Values of density of states near the Fermi level and degree of spin polarisation near the Fermi level for 8 crystals that contain nitrogen are given below. They were computed with SIESTA 5.4.2 using RPBE. Crystal structures were relaxed with PBEsol before these calculations. The column for mean atomic mass is computed from the formula alone.

| crystal | mean atomic mass (u) | DOS within 0.2 eV of the Fermi level (states/eV per atom) | degree of spin polarisation (%) |
|---|---|---|---|
| HfVN2F2 (Pm) | 49.24 | 0.386 | 100.00 |
| CrN (rock salt) | 33.00 | 1.142 | 70.63 |
| Zr2VN (P6_3/mmc) | 61.85 | 0.898 | 29.10 |
| ScInCo6N2 (P4/mmm) | 54.14 | 0.552 | 26.54 |
| MnSnPN (P3m1) | 54.66 | 0.504 | 23.87 |
| Zr2CrN (P6_3/mmc) | 62.11 | 0.581 | 6.27 |
| MnSnAsN (P3m1) | 65.64 | 0.327 | 5.86 |
| MnSnBiN (P3m1) | 99.16 | 0.517 | 2.63 |

In most cases, the higher the degree of spin polarisation near the Fermi level, the lower the mean atomic mass. One exception: degree of spin polarisation near the Fermi level is 100.00 % for HfVN2F2 and 70.63 % for CrN, while mean atomic mass is 49.24 u for HfVN2F2 and 33.00 u for CrN, so the mean atomic mass of HfVN2F2 is higher despite its higher degree of spin polarisation near the Fermi level. Degree of spin polarisation near the Fermi level: maximum 100.00 % for HfVN2F2, minimum 2.63 % for MnSnBiN. Mean degree of spin polarisation near the Fermi level: 10.79 % for the 3 crystals that contain tin, 46.51 % for the rest.